### Data on maximum atomic spin moment and gap between filled and empty levels for point defects in crystals that contain sulfur

The table lists the maximum atomic spin moment and gap between filled and empty levels of 8 point defects in crystals that contain sulfur, calculated with r2SCAN in Quantum ESPRESSO. All structures had been relaxed with PBEsol prior to these calculations.

| crystal | crystal structure | defect | max. spin moment of an atom (μB) | gap between filled and empty levels (eV) |
|---|---|---|---|---|
| Na3LiS4 | P3m1 | 12.5% N | 0.5 | 0.0 |
| Li2NbAgS4 | P-42m | 12.5% Br | 0.4 | 0.6 |
| KYSO | Pmm2 | Y-on-K antisite, cell of 32 atoms | 0.0 | 0.3 |
| CsCSN | Pnma | B-doped, cell of 32 atoms | 0.3 | 1.0 |
| LiCrS2 | C2/m | Ti-doped, cell of 32 atoms | 2.8 | 0.0 |
| Sc2SO2 | P6_3/mmc | 25% Ti | 0.7 | 0.0 |
| Li3BS3 | Pnma | Si-doped, cell of 28 atoms | 0.2 | 1.7 |
| Cs2MnS2 | Ibam | 25% P | 4.0 | 0.0 |

A larger gap between filled and empty levels mostly goes with a smaller maximum atomic spin moment. B-doped CsCSN departs from this trend: its gap between filled and empty levels of 1.0 eV exceeds the 0.3 eV of the Y-on-K antisite in KYSO, yet its maximum atomic spin moment of 0.3 μB is larger than the 0.0 μB of the Y-on-K antisite in KYSO.